## Results for crystals that contain strontium: mean nearest-neighbour distance and band gap

The table lists 10 crystals that contain strontium with their mean nearest-neighbour distance and band gap, all calculated with PBE in CP2K.

```
crystal,structure,mean nearest-neighbour distance (Å),band gap (eV)
Sr3Zr2HfO9,P4/mmm,2.2490,3.3
Sr2In2SnPb,P3m1,3.1477,0.0
BaSrF4,P4/nmm,2.6270,6.5
SrHfO2F2,R3m,2.1853,4.7
BaSrTiPbO6,F-43m,2.1928,1.2
SrPt3O4,Pm-3n,2.1621,0.0
SrHfO3,P4/mbm,2.1964,3.7
Ba2Sr2Si5Sn3,Cm,2.7805,0.0
Sr2TiIrO6,I4/m,2.1199,0.0
Sr4TeO3,Pm-3m,2.8990,2.2
```

No crystal here has a mean nearest-neighbour distance above that of Sr2In2SnPb, which is 3.1477 Å, and none has one below that of Sr2TiIrO6, which is 2.1199 Å. In this table the mean nearest-neighbour distance and the band gap show no clear relation.